### Table of ionisation energy, electron affinity, mean nearest-neighbour distance and minimum direct gap for films that contain cadmium

Below are the ionisation energy, electron affinity, mean nearest-neighbour distance and minimum direct gap of 16 films that contain cadmium. All values come from PBE calculations run in VASP.

| crystal | crystal structure | film | ionisation energy (eV) | electron affinity (eV) | mean nearest-neighbour distance (Å) | minimum direct gap (eV) |
|---|---|---|---|---|---|---|
| BaCd2Sb2(11-20) | P-3m1 | 9.7 Å | 3.8 | 3.1 | 3.0054 | 0.65 |
| ZnCdTeSe(11-20) | P3m1 | 4.4 Å | 5.8 | 3.5 | 2.5089 | 2.32 |
| MgZnCdTe3(11-20) | P3m1 | 6.8 Å | 5.4 | 3.6 | 2.7176 | 1.81 |
| MgCd2Se3(10-10) | P6_3mc | 3.8 Å | 5.7 | 3.7 | 2.5670 | 2.02 |
| CdSb2(100) | Pna2_1 | 22.7 Å | 4.4 | 3.7 | 2.8356 | 0.68 |
| Mg4CdSe5(11-20) | R3m | 8.5 Å | 6.1 | 3.8 | 2.5483 | 2.27 |
| Mg3Zn2Cd3O8(100) | – | 8 Å, Cd at the surface | 4.6 | 3.9 | 2.1220 | 1.38 |
| CdSe(110) | zinc blende | 4.4 Å | 5.8 | 3.9 | 2.6034 | 1.88 |
| MgCd2SeS2(11-20) | P3m1 | 6.3 Å | 6.0 | 3.9 | 2.4827 | 2.03 |
| ZnCd3Te2Se2(010) | Cm | 6.6 Å | 5.4 | 3.9 | 2.6078 | 1.49 |
| ZnCdHgS3(11-20) | P3m1 | 4.1 Å | 5.9 | 4.0 | 2.3831 | 1.90 |
| CdPbTe2(100) | Pmn2_1 | 4.6 Å | 5.2 | 4.1 | 2.9884 | 1.17 |
| HgCdTe2(11-20) | R3m | 7.0 Å | 5.1 | 4.1 | 2.8219 | 0.99 |
| ZnCd2SeS2(11-20) | P3m1 | 8.3 Å | 5.9 | 4.2 | 2.4425 | 1.65 |
| Cd5Se4S(11-20) | R3m | 8.7 Å | 5.8 | 4.4 | 2.5974 | 1.40 |
| CdSO4(100) | Pmn2_1 | 6.6 Å | 7.6 | 4.8 | 1.6159 | 3.12 |

The largest mean nearest-neighbour distance in the table belongs to BaCd2Sb2(11-20) (3.0054 Å), and the smallest to CdSO4(100) (1.6159 Å). Broadly speaking, the crystals whose ionisation energy is higher are the ones whose mean nearest-neighbour distance is smaller. For CdSe(110) against Mg3Zn2Cd3O8(100) it works the other way: the higher ionisation energy belongs to CdSe(110) (5.8 eV against 4.6 eV), but the mean nearest-neighbour distance of CdSe(110) is larger (2.6034 Å against 2.1220 Å).